**Crystals of space group Cmmm: longitudinal speed of sound, Young's modulus and product of resistivity and mean free path**

Below are calculated longitudinal speed of sound, Young's modulus and product of resistivity and mean free path for 12 crystals of space group Cmmm. Method: PBEsol, program: unnamed code.

| crystal | longitudinal speed of sound (km/s) | Young's modulus (GPa) | resistivity × mean free path (×10⁻¹⁶ Ω m²) |
|---|---|---|---|
| Ta5V | 4.31 | 174 | 4.77 |
| NbCo2Mo | 6.08 | 223 | 5.67 |
| Nb2CuRu | 5.57 | 170 | 7.15 |
| Cu3Rh | 5.34 | 187 | 7.21 |
| AgMo3 | 5.25 | 141 | 7.64 |
| TiTaMo4 | 5.92 | 281 | 7.87 |
| TiSiC | 7.41 | 108 | 9.12 |
| V5Al | 6.72 | 173 | 9.64 |
| V5Si | 6.84 | 170 | 12.08 |
| IrRuO4 | 6.74 | 279 | 13.74 |
| Al3PtRu2 | 6.21 | 309 | 15.36 |
| WMoSi4 | 7.73 | 455 | 48.88 |

The largest product of resistivity and mean free path belongs to WMoSi4 (48.88 ×10⁻¹⁶ Ω m²), the smallest to Ta5V (4.77 ×10⁻¹⁶ Ω m²). There is a rough trend. A higher longitudinal speed of sound usually comes with a larger product of resistivity and mean free path. Compare TiSiC and Al3PtRu2: TiSiC has a longitudinal speed of sound of 7.41 km/s and Al3PtRu2 one of 6.21 km/s, so TiSiC has the higher longitudinal speed of sound. Its product of resistivity and mean free path is smaller, though: 9.12 ×10⁻¹⁶ Ω m² for TiSiC, 15.36 ×10⁻¹⁶ Ω m² for Al3PtRu2. 3 of the crystals contain silicon. Their product of resistivity and mean free path averages 23.36 ×10⁻¹⁶ Ω m², while the others come to 8.78 ×10⁻¹⁶ Ω m².